The values below are calculated with PBEsol in VASP and cover the density, maximum atomic spin moment and volume per atom of 9 crystals of space group I4mm that contain germanium. We take the mean atomic mass from the formula, so it does not depend on the calculations.

```
crystal    density (g/cm³)  mean atomic mass (u)  max. spin moment of an atom (μB)  volume per atom (Å³)
CeCu2SiGe              7.5                    74                             0.203                 16.30
EuCoGe3                8.1                    86                             6.442                 17.57
EuNiGe3                8.0                    86                             6.478                 17.86
EuRhGe3                8.3                    95                             6.470                 19.03
NdIrGe3                9.6                   111                             3.066                 19.13
EuIrGe3                9.7                   112                             6.469                 19.25
EuPdGe3                8.1                    95                             6.512                 19.52
EuPtGe3                9.6                   113                             6.512                 19.60
EuIn2SiGe              6.9                    96                             6.558                 23.26
```

The maximum atomic spin moment mostly increases along with the volume per atom: a larger volume per atom usually comes with a larger maximum atomic spin moment. The tendency does not hold for NdIrGe3 and EuNiGe3. With a volume per atom of 19.13 Å³, NdIrGe3 exceeds EuNiGe3 (17.86 Å³) in this respect, but its maximum atomic spin moment of 3.066 μB is smaller than that of EuNiGe3, which is 6.478 μB. With 23.26 Å³, EuIn2SiGe tops the table in volume per atom, and CeCu2SiGe comes last with 16.30 Å³. Close agreement in volume per atom, 19.03 Å³ for EuRhGe3 and 19.13 Å³ for NdIrGe3, comes with a clear difference in maximum atomic spin moment, 6.470 μB and 3.066 μB.